### Electron affinity, ionisation energy and band gap for a set of films that contain sulfur

This table holds calculated electron affinity, ionisation energy and band gap for 20 films that contain sulfur. The method is HSE06, the program VASP 6.6.1. Before these calculations, all structures had been relaxed with PBE.

```
crystal          crystal structure    film  electron affinity (eV)  ionisation energy (eV)  band gap (eV)
MgCd4TeS4(100)               I-4m2   8.6 Å                     3.8                    5.77           1.95
NaS(10-10)                   P-62m  11.1 Å                     3.0                    4.43           1.45
Sn2Pb3S5(010)                 C2/m   4.2 Å                     3.0                    5.29           2.26
Mg2TeS(010)                     Cm   8.7 Å                     3.0                    6.25           3.20
Sn2SeS(11-20)                 R-3m   8.4 Å                     3.6                    5.02           1.46
AlCuS2(110)                  I-42d   9.4 Å                     3.9                    6.43           2.58
MgCdS2(11-20)                 P3m1   8.2 Å                     3.5                    7.01           3.50
CuSbS2(010)                   Pnma   9.6 Å                     4.3                    5.73           1.47
Ba2S3(110)                  I4_1md   6.5 Å                     1.9                    4.58           2.70
HgS(10-10)                  P6_3mc  11.0 Å                     4.9                    6.07           1.17
SiS2(110)                    I-42d   7.6 Å                     4.1                    7.51           3.39
SnS(010)                      Pnma   6.0 Å                     4.2                    5.51           1.33
ScAgS2(11-20)                  R3m   3.8 Å                     3.4                    6.49           3.09
BeS(110)               zinc blende   5.2 Å                     4.0                    7.25           3.26
Cd2SeS(11-20)                 P3m1   8.6 Å                     4.0                    6.58           2.61
Hg3TeSeS(11-20)               P3m1   8.9 Å                     4.4                    5.78           1.34
NaBiS2(11-20)                 R-3m   6.1 Å                     3.9                    4.91           1.01
MnCdS2(11-20)                  R3m   6.1 Å                     3.6                    5.70           2.10
MgMnS2(010)                     Cm   7.3 Å                     3.7                    6.19           2.50
CdHgSeS(11-20)                 R3m   4.3 Å                     3.8                    6.25           2.42
```

The ionisation energy mostly rises with the band gap: a larger band gap tends to mean a higher ionisation energy. Exceptions exist. For Ba2S3(110), the band gap is 2.70 eV and the ionisation energy 4.58 eV, for HgS(10-10) they are 1.17 eV and 6.07 eV, so the band gap of Ba2S3(110) is larger while its ionisation energy is lower. Likewise, Sn2Pb3S5(010) combines a larger band gap than Hg3TeSeS(11-20) (2.26 eV against 1.34 eV) with a lower ionisation energy (5.29 eV against 5.78 eV). The mean ionisation energy is 5.27 eV among the 3 crystals that contain tin and 6.05 eV among the rest. The band gap hardly differs between NaS(10-10) (1.45 eV) and CuSbS2(010) (1.47 eV), while the ionisation energy does (4.43 eV against 5.73 eV).